**Crystals of space group P4/mmm, calculated maximum lasting d-shell moment and maximum instantaneous d-shell moment**

For 15 crystals of space group P4/mmm, the table lists maximum lasting d-shell moment and maximum instantaneous d-shell moment as calculated at the PBEsol+DMFT level in w2dynamics 1.1.5 on the bands of Quantum ESPRESSO 7.5. Structural relaxation was done separately, with r2SCAN, before these runs. DMFT describes the paramagnet at 600 K. The mean atomic mass column comes from the formula alone, not from the calculations.

| crystal | max. lasting moment of a d shell (μB) | max. instantaneous moment of a d shell (μB) | mean atomic mass (u) |
|---|---|---|---|
| SrMn3O4 | 4.75 | 4.774 | 40 |
| InNiCu2 | 0.08 | 0.951 | 75 |
| VCu3 | 0.48 | 2.008 | 60 |
| In2Rh | 0.05 | 1.140 | 111 |
| GaRh5P | 0.12 | 1.249 | 88 |
| RhW | 0.03 | 1.266 | 143 |
| TaFePb2O6 | 4.66 | 4.687 | 75 |
| TiAl3Ni2 | 0.29 | 1.660 | 41 |
| In2Ru | 0.09 | 1.454 | 110 |
| FeNi2Pt | 2.70 | 2.880 | 92 |
| AgPd2Sn | 0.01 | 0.644 | 110 |
| InNiAu2 | 0.14 | 0.976 | 142 |
| VRh6Sb | 0.15 | 1.843 | 99 |
| AlCuRh2 | 0.13 | 1.154 | 74 |
| BaCuO2 | 0.10 | 0.673 | 58 |

As a rule, a larger maximum lasting d-shell moment goes with a larger maximum instantaneous d-shell moment in this table, with some exceptions. The tendency does not hold for InNiAu2 and RhW. Although InNiAu2 has the larger maximum lasting d-shell moment, 0.14 μB compared with 0.03 μB, its maximum instantaneous d-shell moment of 0.976 μB is smaller than the 1.266 μB of RhW.